The table below lists the calculated mean nearest-neighbour distance and surface energy of 11 films with (11-20) faces. All values were obtained with PET-MAD-S 1.6 in UPET 0.3.1.

```
crystal             crystal structure    film  mean nearest-neighbour distance (Å)  surface energy (J/m²)
InAu2Bi(11-20)                  P-6m2   8.8 Å                               2.8430                   0.62
SrSnSe2(11-20)                   R-3m   4.4 Å                               2.7488                   0.34
HgZnTe2(11-20)                    R3m   6.8 Å                               2.6547                   0.26
Al3In2SbAs4(11-20)                R3m   6.3 Å                               2.4945                   0.68
Al2SbP(11-20)                     R3m  12.4 Å                               2.4346                   0.61
Al2Ga2SbAs3(11-20)                R3m   4.1 Å                               2.4291                   0.57
MoP(11-20)                    WC type   6.4 Å                               2.4013                   2.50
Zr2SeC(11-20)                    R-3m   6.9 Å                               2.3825                   2.03
Cd2NF(11-20)                     R-3m   5.2 Å                               2.2354                   1.16
NbAlN2(11-20)                    R-3m   4.3 Å                               2.0294                   2.96
HfAlN2F(11-20)                  P-6m2  11.6 Å                               1.8566                   1.45
```

The largest mean nearest-neighbour distance in the table belongs to InAu2Bi(11-20), at 2.8430 Å, and the smallest to HfAlN2F(11-20), at 1.8566 Å. There is a general tendency for the mean nearest-neighbour distance to be smaller in crystals whose surface energy is higher. Not every pair follows the rule. For InAu2Bi(11-20) the surface energy is 0.62 J/m² and for HgZnTe2(11-20) it is 0.26 J/m², yet the mean nearest-neighbour distance of InAu2Bi(11-20) (2.8430 Å) is larger than that of HgZnTe2(11-20) (2.6547 Å).